# Calculated lattice parameter b and volume per atom of crystals of space group Pnma that contain nickel

This table holds the lattice parameter b and volume per atom of 6 crystals of space group Pnma that contain nickel. All values were computed in SIESTA 5.4.2 at the PBE level.

| crystal | b (Å) | volume per atom (Å³) |
|---|---|---|
| CoNiSi | 3.734 | 10.879 |
| Ni2Si | 3.754 | 11.008 |
| Ni2Ge | 3.874 | 12.124 |
| NiSi | 3.391 | 12.267 |
| NiGe | 3.476 | 13.843 |
| YNi | 4.124 | 20.116 |

There is no clear connection here between the volume per atom and the lattice parameter b. The volume per atom is largest for YNi (20.116 Å³) and smallest for CoNiSi (10.879 Å³).